We use GPAW to calculate, with PBEsol, the density, volume per atom, formation energy and band gap of 12 crystals that contain scandium. The table collects the results.

```
crystal     structure  density (g/cm³)  volume per atom (Å³)  formation energy (eV/atom)  band gap (eV)
Sc2GaPt8Sb        R3m             14.7                  17.4                      -0.586           0.00
La2ScTl9        P-3m1             11.4                  26.2                      -0.336           0.00
ScNi2Si2       I4/mmm              5.3                  13.6                      -0.853           0.00
ScNbSiGe       Pmc2_1              6.0                  16.5                      -0.702           0.00
ScAs         P6_3/mmc              4.1                  24.4                      -1.154           0.00
ScInS2       P6_3/mmc              4.4                  21.4                      -1.360           0.26
Sc2AlGaN4      P4/mmm              4.9                  10.2                      -1.293           0.37
YSc5InN7           Cm              5.3                  11.8                      -1.690           0.37
Sc2FeBiO6          Cm              4.4                  16.9                      -2.245           1.10
Sc2Br3Cl3          Pm              3.1                  29.3                      -1.992           2.33
ScAl2N3          P3m1              3.3                  11.7                      -1.433           2.85
ScTaO4           C2/c              7.4                  10.9                      -3.203           3.67
```

We find the highest formation energy for La2ScTl9, at -0.336 eV/atom, and the lowest formation energy for ScTaO4, at -3.203 eV/atom. Crystals with a larger band gap mostly have a lower formation energy. The tendency fails for ScAl2N3 against Sc2FeBiO6: the band gap of ScAl2N3 is larger (2.85 eV versus 1.10 eV), and still its formation energy is higher (-1.433 eV/atom versus -2.245 eV/atom).

PBEsol usually gives band gaps that are smaller than the measured values. Whether all of these crystals can be made remains open, since calculations of this kind do not settle it. Some exist only on paper.